For this exercise we take 6 crystals of space group Cmc2_1 and tabulate their formation energy and minimum direct gap, values that were calculated with PBE+D3(BJ) using GPAW. The mean atomic mass in the table is not a result of the calculations but follows directly from the formula.

```
crystal  formation energy (eV/atom)  mean atomic mass (u)  minimum direct gap (eV)
SnO                         -1.2195                    67                    1.519
AlHO2                       -2.3180                    15                    5.523
MgSn2O3                     -1.6469                    52                    1.700
HfGeTe4                     -0.4679                   127                    0.195
In2Te5                      -0.1855                   124                    0.805
ScHS2                       -1.3502                    28                    1.653
```

The minimum direct gap ranges from 0.195 eV for HfGeTe4 up to 5.523 eV for AlHO2. There is a general tendency for the minimum direct gap to be smaller in crystals whose formation energy is higher, even if not every pair follows it.

One exception is In2Te5 compared with HfGeTe4. Its formation energy of -0.1855 eV/atom exceeds the -0.4679 eV/atom of HfGeTe4, while its minimum direct gap of 0.805 eV is larger than the 0.195 eV of HfGeTe4. The 3 crystals that contain oxygen have a mean minimum direct gap of 2.914 eV, while the others average 0.884 eV.